## Crystals of space group P-6m2: density of states near the Fermi level and net spin moment per atom

Below are the density of states near the Fermi level and net spin moment per atom for 7 crystals of space group P-6m2, calculated with PBEsol as implemented in GPAW. These calculations start from structures that had already been relaxed with rev-vdW-DF2. The mean atomic mass given in the table is derived from the formula alone.

```
crystal,DOS within 0.2 eV of the Fermi level (states/eV per atom),net moment per atom (μB),mean atomic mass (u)
MnTeS,0.6,0.4,71.5
ReWTe4,0.6,0.0,146.7
MnWP2Br2,0.4,0.8,76.8
ReMoTe4,0.6,0.1,132.1
ReWSe4,0.6,0.0,114.3
VMoTe4,0.3,0.1,109.5
VTeSe,0.7,0.3,85.8
```

There is a general tendency for the net spin moment per atom to be smaller where the mean atomic mass is higher, with some exceptions. This does not hold for MnWP2Br2 and MnTeS: the mean atomic mass of MnWP2Br2 is higher (76.8 u compared with 71.5 u), but its net spin moment per atom is larger, 0.8 μB against 0.4 μB. The 3 crystals that contain rhenium have a mean net spin moment per atom of 0.0 μB, against 0.4 μB for the rest.